## Calculated elastic constant C12, elastic constant C33 and minimum optical phonon frequency for crystals of space group P3m1

So what's in the table: 18 crystals of space group P3m1, with elastic constant C12, elastic constant C33 and minimum optical phonon frequency for each, worked out using MACE-MPA-0 in MACE 0.3.16.

| crystal | C12 (GPa) | C33 (GPa) | min. optical phonon at Γ (cm⁻¹) |
|---|---|---|---|
| BaSrVSnO6 | 35.41 | 223 | -123.43 |
| Zn3PbS4 | 39.56 | 100 | 14.04 |
| MgZn5TeS5 | 41.07 | 118 | 22.64 |
| SiSn3Pb2 | 29.12 | 55 | 23.37 |
| NbCdSb2 | 46.95 | 86 | 25.24 |
| HgSiBiN | 47.09 | 87 | 26.10 |
| ZrSi3Ge2C2 | 79.97 | 232 | 33.59 |
| Sr3GeSe | 28.33 | 23 | 34.52 |
| ScInB4N6 | 116.40 | 421 | 40.61 |
| LaGd3O6 | 131.22 | 150 | 51.43 |
| CdSiSeC | 49.45 | 134 | 61.08 |
| V3Co2NiSi3 | 105.85 | 224 | 84.93 |
| WMoGeC | 150.27 | 362 | 86.29 |
| Zr2HfCN2 | 149.20 | 437 | 106.45 |
| HfMoC | 136.11 | 376 | 112.48 |
| TiTaNbC3 | 172.97 | 553 | 118.89 |
| ZrNbN | 100.58 | 283 | 127.00 |
| ScInO3 | 139.20 | 167 | 129.59 |

Roughly speaking, crystals with a higher elastic constant C12 tend to have a higher minimum optical phonon frequency too. It doesn't hold for MgZn5TeS5 compared with Sr3GeSe. Its elastic constant C12 is higher (41.07 GPa against 28.33 GPa), yet its minimum optical phonon frequency, at 22.64 cm⁻¹, is lower than that of Sr3GeSe, at 34.52 cm⁻¹. Likewise, for WMoGeC and ZrNbN the elastic constant C12 is higher for WMoGeC (150.27 GPa vs. 100.58 GPa), while the minimum optical phonon frequency of WMoGeC is lower, 86.29 cm⁻¹ against 127.00 cm⁻¹. The convention in the table is simple: imaginary frequencies are shown as negative values. One of those is enough to say the structure isn't stable in this arrangement.